I calculated the maximum atomic spin moment and Fermi velocity of 12 crystals of two elements with PBE in VASP, and the results are in the table below. The relaxation of the structures was done separately, with PBEsol, before these calculations.

```
crystal  structure  max. spin moment of an atom (μB)  mean Fermi velocity (×10⁵ m/s)
Co3Pd         Imm2                              1.75                            3.31
CrAs     NiAs type                              2.34                            3.90
Ni3Pt         Pmmm                              0.68                            2.34
FeCo     CsCl type                              2.73                            3.77
FeNi2       I4/mmm                              2.56                            3.67
NiCu     CsCl type                              0.21                            2.21
Ni2Pt         Immm                              0.69                            2.73
NiPd      I4_1/amd                              0.78                            2.54
FePt        P4/mmm                              2.85                            5.26
NiAg      I4_1/amd                              0.24                            2.20
MnZn     CsCl type                              2.79                            3.12
FeCo          Imma                              2.61                            3.86
```

- The lowest Fermi velocity belongs to NiAg, at 2.20 ×10⁵ m/s. The highest belongs to FePt, at 5.26 ×10⁵ m/s.
- Crystals with a larger maximum atomic spin moment mostly have a higher Fermi velocity as well.
- This does not hold for MnZn and CrAs. Although MnZn has a larger maximum atomic spin moment, 2.79 μB against 2.34 μB, its Fermi velocity of 3.12 ×10⁵ m/s is lower than the 3.90 ×10⁵ m/s of CrAs.
- For the 4 crystals that contain iron, the average Fermi velocity is 4.14 ×10⁵ m/s. For all the others it is 2.79 ×10⁵ m/s.